Crystals that contain titanium: calculated volume per atom, shear modulus and bulk modulus

The table below collects the volume per atom, shear modulus and bulk modulus of 8 crystals that contain titanium, all of which were calculated at the MACE-MPA-0 level with MACE 0.3.16.

| crystal | structure | volume per atom (Å³) | shear modulus (GPa) | bulk modulus (GPa) |
|---|---|---|---|---|
| ZrTi2N3 | Immm | 10.554 | 125 | 247.70 |
| TiTaMo10 | I4/mmm | 15.917 | 103 | 284.90 |
| SrMgTi2O6 | Fm-3m | 11.825 | 96 | 180.68 |
| TiTaAl2 | Cmmm | 16.325 | 67 | 157.03 |
| Sc2TiPbO6 | Pmn2_1 | 12.357 | 59 | 127.48 |
| Ti3WSi4 | Pmmm | 14.565 | 55 | 172.19 |
| Sc2TiFeO6 | Amm2 | 17.105 | 24 | 95.81 |
| Mg7Ti | Fm-3m | 21.925 | 18 | 42.17 |

The data suggest that the shear modulus is generally higher in crystals whose bulk modulus is higher. One departure from the trend concerns TiTaMo10 and ZrTi2N3. Although the bulk modulus of TiTaMo10 is higher, at 284.90 GPa compared with 247.70 GPa, its shear modulus is lower, 103 GPa against 125 GPa.